## Calculated volume per atom, minimum direct gap and density for crystals of space group P-3m1 that contain sulfur

We used SIESTA 5.4.2 with vdW-DF-C09 to calculate the volume per atom, minimum direct gap and density of 7 crystals of space group P-3m1 that contain sulfur. The table shows what came out. We did not need any calculation for the mean atomic mass, because it comes straight from the formula.

<table>
<tr><th>crystal</th><th>volume per atom (Å³)</th><th>minimum direct gap (eV)</th><th>mean atomic mass (u)</th><th>density (g/cm³)</th></tr>
<tr><td>Ag2PbS2</td><td>21.5</td><td>0.4</td><td>97.41</td><td>7.509</td></tr>
<tr><td>HfSeS</td><td>23.0</td><td>1.1</td><td>96.51</td><td>6.955</td></tr>
<tr><td>BaAg2S2</td><td>23.0</td><td>1.0</td><td>83.44</td><td>6.021</td></tr>
<tr><td>Sc2GeSb2S7</td><td>22.0</td><td>0.6</td><td>52.54</td><td>3.969</td></tr>
<tr><td>Sc2Zn2S5</td><td>18.4</td><td>1.8</td><td>42.33</td><td>3.828</td></tr>
<tr><td>Zn2Al2S5</td><td>17.1</td><td>0.8</td><td>38.34</td><td>3.713</td></tr>
<tr><td>Sc2Ge2S5</td><td>20.5</td><td>0.9</td><td>43.94</td><td>3.568</td></tr>
</table>

Most of the time, the crystals whose volume per atom is larger are also the ones whose mean atomic mass is higher. One case that goes against this is BaAg2S2 compared with Ag2PbS2. With a volume per atom of 23.0 Å³ against 21.5 Å³, BaAg2S2 has the larger volume per atom, but its mean atomic mass of 83.44 u is lower than the 97.41 u of Ag2PbS2.